This table gives calculated minimum direct gap, mean nearest-neighbour distance and density for 17 crystals that contain oxygen. The method is BLYP, and the calculations were done in VASP. The mean atomic mass is taken from the formula of each crystal. It is not a result of the calculations.

| crystal | structure | minimum direct gap (eV) | mean nearest-neighbour distance (Å) | mean atomic mass (u) | density (g/cm³) |
|---|---|---|---|---|---|
| Al3InO6 | R3 | 3.522 | 1.921 | 29.2 | 4.86 |
| Ba2TiSnO6 | Pmm2 | 1.845 | 2.174 | 53.7 | 6.10 |
| TiGe2SnO6 | P4/mmm | 1.800 | 2.148 | 40.8 | 5.23 |
| YAlO3 | Cc | 3.760 | 1.846 | 32.8 | 3.48 |
| ZrHfO4 | Pmmn | 4.169 | 2.080 | 55.6 | 7.81 |
| HfSi2O6 | C222 | 5.108 | 1.671 | 36.7 | 3.48 |
| ScAl3O6 | R3 | 5.127 | 1.909 | 22.2 | 3.80 |
| LaLuO3 | Pnma | 4.056 | 2.279 | 72.4 | 7.79 |
| Si2GeO6 | C222 | 4.316 | 1.645 | 25.0 | 2.73 |
| AlGaO3 | Cc | 2.963 | 1.813 | 28.9 | 3.53 |
| KHf2BiO6 | Pmm2 | 3.095 | 2.172 | 70.1 | 7.84 |
| Al3GaO6 | R3 | 4.478 | 1.898 | 24.7 | 4.41 |
| AlInO3 | Cc | 2.135 | 1.847 | 38.0 | 3.97 |
| TiSi2O6 | C222 | 4.005 | 1.657 | 22.2 | 2.27 |
| Ca4Bi2O | I4/mmm | 1.206 | 2.757 | 84.9 | 5.05 |
| BaTiO3 | cubic perovskite | 1.797 | 2.208 | 46.6 | 5.71 |
| ZrSi2O6 | C222 | 5.186 | 1.674 | 27.0 | 2.53 |

Among these crystals, KHf2BiO6 has the highest density (7.84 g/cm³) and TiSi2O6 the lowest density (2.27 g/cm³). Crystals with a larger mean nearest-neighbour distance tend to have a higher density as well. Not every crystal fits. Ca4Bi2O has the larger mean nearest-neighbour distance (2.757 Å, against 2.080 Å for ZrHfO4) but the lower density (5.05 g/cm³, against 7.81 g/cm³). Crystals that contain silicon, 4 in all, average 2.75 g/cm³ in density, against 5.35 g/cm³ for the rest.